### Calculated density, elastic constant C13 and elastic constant C33 of crystals that contain iron

The table lists the density, elastic constant C13 and elastic constant C33 of 8 crystals that contain iron, calculated with PET-OMat-S in UPET.

```
crystal,structure,density (g/cm³),C13 (GPa),C33 (GPa)
CaFe2AsP,I4mm,5.506,49.2,78.5
MnFeCo6Si8,R3,6.521,137.3,364.4
FeCo3Si3Ge,R3,7.168,124.8,334.9
ZnFeTe2,P-3m1,7.736,43.6,93.1
Cr3In2Fe3,P-6m2,8.198,43.9,219.4
GaFe6Sn,P-6m2,8.276,67.3,234.3
LuFeBi2O6,R3,8.783,48.9,129.5
Fe2PdPt,P4mm,12.373,170.4,194.5
```

With 12.373 g/cm³, Fe2PdPt shows the highest density. CaFe2AsP shows the lowest, with 5.506 g/cm³. Knowing the elastic constant C13 of a crystal in this table says little about its density. Although CaFe2AsP and LuFeBi2O6 share almost the same elastic constant C13 (49.2 GPa, 48.9 GPa), their densities differ clearly, at 5.506 g/cm³ and 8.783 g/cm³.